The table lists effective electron mass and net spin moment per atom for 6 crystals of four elements, calculated with r2SCAN in GPAW. Mean atomic masses are taken from the formulas, not from the calculations.

| crystal | structure | electron mass (mₑ) | mean atomic mass (u) | net moment per atom (μB) |
|---|---|---|---|---|
| CaMnSbF | P4/nmm | 2.138 | 58.9 | 0.0 |
| BaSrMn2O6 | P-6m2 | 0.948 | 43.1 | 0.6 |
| Sr2NiMoO6 | I4/m | 1.245 | 42.6 | 0.2 |
| NaY2FeO6 | R-3 | 1.953 | 35.3 | 0.3 |
| BaSrMn2O6 | P-3m1 | 0.951 | 43.1 | 0.6 |
| MnCu2SiS4 | Pmn2_1 | 1.130 | 42.3 | 0.6 |

In most cases, the net spin moment per atom decreases as the effective electron mass increases. Against this tendency, NaY2FeO6 has a larger effective electron mass than Sr2NiMoO6 (1.953 mₑ against 1.245 mₑ) and still a larger net spin moment per atom (0.3 μB against 0.2 μB).